Given below are maximum atomic spin moment and maximum shift of a host atom of 13 point defects in crystals that contain oxygen, as calculated with PBE using SIESTA.

| crystal | crystal structure | defect | max. spin moment of an atom (μB) | max. shift of a host atom (Å) |
|---|---|---|---|---|
| W3MoO12 | P4 | W vacancy (site 3 of 3), cell of 31 atoms | 0.3 | 1.78 |
| MgZn3O4 | P-43m | Mg vacancy, cell of 31 atoms | 0.3 | 0.11 |
| ZrO2 | P4_2/nmc | Zr vacancy, cell of 23 atoms | 0.7 | 0.37 |
| Li16Nb2N8O | R-3 | Li vacancy (next to 6 Li, 3 N and 1 O), cell of 26 atoms | 0.2 | 0.28 |
| ZnH2O2 | – | H vacancy, sheet, cell of 34 atoms | 0.8 | 0.11 |
| Si3PbO8 | C2 | F interstitial, cell of 25 atoms | 0.5 | 0.82 |
| ZrHf3O8 | I-42m | Hf vacancy (site 2 of 2), cell of 23 atoms | 0.7 | 0.44 |
| MgO | wurtzite | Mg vacancy, cell of 35 atoms | 0.4 | 0.33 |
| Zn2CdO3 | P3m1 | Zn vacancy (site 2 of 2), cell of 23 atoms | 0.5 | 0.25 |
| Ta3NbO10 | Amm2 | Ta vacancy (site 2 of 3), cell of 27 atoms | 1.2 | 0.81 |
| HfO2 | – | Hf vacancy, sheet, cell of 35 atoms | 0.5 | 0.20 |
| Zn2SnO4 | spinel | Zn-on-Sn antisite, cell of 28 atoms | 0.0 | 0.05 |
| Hf2GeSnO8 | Cmm2 | Hf vacancy (site 2 of 2), cell of 23 atoms | 0.7 | 0.17 |

The maximum shift of a host atom ranges from 0.05 Å for the Zn-on-Sn antisite in Zn2SnO4 to 1.78 Å for the W vacancy in W3MoO12. Knowing the maximum shift of a host atom of a crystal here says little about its maximum atomic spin moment. The mean maximum shift of a host atom is 0.13 Å for the 4 crystals that contain zinc and 0.58 Å for all others.